### Calculated elastic constant C33 and Poisson's ratio for crystals of space group R3m that contain sulfur

Calculated with PBE in the unnamed code, the elastic constant C33 and Poisson's ratio of 10 crystals of space group R3m that contain sulfur are listed here.

```
crystal     C33 (GPa)  Poisson's ratio
Pb4TeSeS2       69.33           0.2581
Sn4Se3S5        71.77           0.2369
ZnPbSeS         75.58           0.3361
Sn4SeS7         79.61           0.2328
ZnCd3Se3S       83.04           0.3382
Zr4SeS7         84.69           0.2254
Mg3ZnSe3S       85.26           0.3320
Hf4SeS7         91.94           0.2212
NaZrS2         106.76           0.2802
ZnBe3Te2S2     140.20           0.2405
```

At the ends of the Poisson's ratio range stand Hf4SeS7, with 0.2212, and ZnCd3Se3S, with 0.3382. Across these crystals, Poisson's ratio and elastic constant C33 appear unrelated. For Sn4Se3S5 and ZnBe3Te2S2 the Poisson's ratios are nearly equal, 0.2369 and 0.2405, while the elastic constants C33 differ clearly, 71.77 GPa and 140.20 GPa.

Not all of these crystals are necessarily possible to make, which these calculations cannot show, and some exist only on paper.